This table collects calculated net spin moment per atom and band gap for 6 crystals of three elements. The calculations used PBEsol+U and were carried out in Quantum ESPRESSO 7.5. The crystal structures were relaxed with PBE before these calculations.

| crystal | net moment per atom (μB) | band gap (eV) |
|---|---|---|
| YFeO3 (R3c) | 0.00 | 2.670 |
| KNiF3 (cubic perovskite) | 0.00 | 4.827 |
| TiMnO3 (R3c) | 0.00 | 2.075 |
| FeCoF4 (Cmmm) | 0.17 | 2.134 |
| Cr3FeO6 (R3) | 0.20 | 1.761 |
| Cr2CdS4 (spinel) | 0.86 | 0.938 |

As a rule, the band gap falls as the net spin moment per atom rises, although individual crystals deviate. Compare FeCoF4 and TiMnO3: the net spin moment per atom is 0.17 μB for FeCoF4 and 0.00 μB for TiMnO3, so FeCoF4 has the larger net spin moment per atom. Its band gap is nevertheless larger, at 2.134 eV against 2.075 eV. Crystals that contain oxygen, 3 in total, average 0.07 μB in net spin moment per atom, compared with 0.34 μB for the remaining ones.